All the values in the table below come from calculations, not measurements: r2SCAN in VASP was used to work out the band gap, density and volume per atom of 15 crystals of space group I4_1/a that contain oxygen.

| crystal | band gap (eV) | density (g/cm³) | volume per atom (Å³) |
|---|---|---|---|
| TiNbO4 | 0.0 | 5.53 | 10.2 |
| CaMn2O4 | 1.7 | 4.31 | 11.8 |
| GeSnO4 | 2.0 | 6.80 | 10.4 |
| LiIO4 | 2.4 | 4.48 | 12.2 |
| NaIO4 | 2.7 | 4.30 | 13.8 |
| BiAsO4 | 3.5 | 7.62 | 12.6 |
| HfTiO4 | 3.6 | 7.62 | 10.5 |
| KTcO4 | 3.7 | 3.33 | 16.7 |
| NaReO4 | 3.9 | 5.51 | 13.7 |
| ZrSnO4 | 3.9 | 6.60 | 11.5 |
| SrMoO4 | 4.1 | 4.67 | 14.7 |
| CaSeO4 | 4.3 | 4.07 | 12.5 |
| ZrGeO4 | 4.5 | 5.97 | 10.6 |
| ZrSiO4 | 4.7 | 5.14 | 9.9 |
| YAsO4 | 4.8 | 5.39 | 11.7 |

The largest band gap in this table is that of YAsO4, 4.8 eV, while the smallest is that of TiNbO4, 0.0 eV. For these crystals, the band gap and the density do not appear to be related in any clear way. Look at ZrSiO4 4.7 eV, ZrGeO4 4.5 eV, ZrSnO4 3.9 eV. Here one element is replaced by the next one down its group each time, and the band gap goes down with every step. Averaged over the 3 crystals that contain zirconium, the band gap is 4.4 eV, compared with 3.1 eV for the remaining crystals.